Results for crystals of space group P3m1 that contain selenium: density, minimum direct gap and lattice parameter a

For 17 crystals of space group P3m1 that contain selenium, the density, minimum direct gap and lattice parameter a were calculated with PBE using the unnamed code. The results are tabulated below.

| crystal | density (g/cm³) | minimum direct gap (eV) | a (Å) |
|---|---|---|---|
| Mg4Te3Se | 3.572 | 1.96 | 4.5214 |
| Mg3HgSeS3 | 3.732 | 1.22 | 4.1383 |
| MgZrSeC | 3.841 | 1.18 | 3.9562 |
| MgCd2SeS2 | 4.135 | 1.11 | 4.2050 |
| Mg2Zn2TeSe3 | 4.203 | 0.70 | 4.2187 |
| MgZn2Se3 | 4.400 | 1.41 | 4.1113 |
| Zn4Cd4SeS7 | 4.486 | 1.15 | 4.0343 |
| ZnCd5SeS5 | 4.679 | 0.72 | 4.1615 |
| Cd3Sn3Se5S | 4.711 | 0.98 | 4.3086 |
| Mg3ZnHg2Se6 | 5.082 | 0.46 | 4.2753 |
| ZrZnSeC | 5.147 | 0.84 | 3.7880 |
| Zn5CdSe6 | 5.148 | 0.82 | 4.0952 |
| ZrCdSeC | 5.248 | 1.13 | 4.0331 |
| ZnCdTeSe | 5.375 | 0.62 | 4.3492 |
| Zn4Hg4SeS7 | 5.953 | 0.15 | 4.0494 |
| GeSn2Te2Se | 5.961 | 0.38 | 4.3381 |
| Pb3Te2Se | 5.988 | 1.05 | 4.4809 |

The lattice parameter a ranged from 3.7880 Å for ZrZnSeC up to 4.5214 Å for Mg4Te3Se. No clear relation between the minimum direct gap and the lattice parameter a was seen in this table. The mean lattice parameter a was 3.9258 Å among the 3 crystals that contain zirconium and 4.2348 Å among the rest.